Using r2SCAN as implemented in VASP 6.6.1, we obtain the shear modulus, extinction coefficient at 589 nm and bulk modulus of 10 crystals of three elements, shown in the table.

| crystal | shear modulus (GPa) | extinction coefficient at 589 nm | bulk modulus (GPa) |
|---|---|---|---|
| YAlO3 (cubic perovskite) | 154 | 0.00 | 224.89 |
| GeSiO3 (cubic perovskite) | 143 | 0.00 | 245.52 |
| LaAlO3 (cubic perovskite) | 140 | 0.00 | 213.41 |
| TiGeO3 (cubic perovskite) | 92 | 0.00 | 200.39 |
| Ca3SiO (Pm-3m) | 56 | 0.88 | 66.19 |
| Ca3SnO (Pm-3m) | 51 | 0.87 | 60.51 |
| Al6As5N (P31m) | 51 | 0.04 | 89.02 |
| NbPbO3 (cubic perovskite) | 42 | 0.79 | 194.81 |
| ScAgO2 (R-3m) | 40 | 0.00 | 135.88 |
| MgSiAs2 (I-42d) | 33 | 0.01 | 66.35 |

Averaged over the 3 crystals that contain aluminium, the extinction coefficient at 589 nm is 0.01, compared with 0.36 for the rest. In most cases, the crystal with the higher extinction coefficient at 589 nm has the lower bulk modulus. The tendency does not hold for NbPbO3 and MgSiAs2. With an extinction coefficient at 589 nm of 0.79, NbPbO3 exceeds MgSiAs2 (0.01) in this respect, but its bulk modulus of 194.81 GPa is higher than that of MgSiAs2, which is 66.35 GPa.